## Crystals that contain gold: calculated Fermi velocity, density of states near the Fermi level and volume per atom

Using VASP 6.6.1 with AM05, Fermi velocity, density of states near the Fermi level and volume per atom were calculated for 14 crystals that contain gold. The table gives the results. The mean atomic mass is not a calculated result. It follows directly from the formula.

```
crystal  structure  mean atomic mass (u)  mean Fermi velocity (×10⁵ m/s)  DOS within 0.2 eV of the Fermi level (states/eV per atom)  volume per atom (Å³)
YAu      CsCl type                 142.9                             6.0                                                        0.6                  22.4
Mg3Au        P-6m2                  67.5                             8.7                                                        0.3                  20.4
Au3Sb         Pmm2                 178.2                             8.5                                                        0.3                  19.0
InAu2       I4/mmm                 169.6                            11.2                                                        0.3                  18.7
AgAu          Pmmn                 152.4                            11.4                                                        0.3                  16.8
Ag3Au        P-6m2                 130.1                            12.8                                                        0.3                  16.7
Ag3Au         Cmmm                 130.1                            12.0                                                        0.3                  16.7
TiAu     CsCl type                 122.4                             2.7                                                        1.7                  16.6
AuPt          R-3m                 196.0                             6.3                                                        0.6                  15.8
AuPd     CsCl type                 151.7                             4.7                                                        0.6                  15.7
CuAu2        P-3m1                 152.5                            11.4                                                        0.3                  15.3
CuAu        P4/mmm                 130.3                             9.7                                                        0.3                  14.2
Cu3Au        P-6m2                  96.9                            10.3                                                        0.3                  13.1
Cu3Au       I4/mmm                  96.9                            10.3                                                        0.3                  12.8
```

The mean atomic mass and the volume per atom do not follow each other in any clear way here.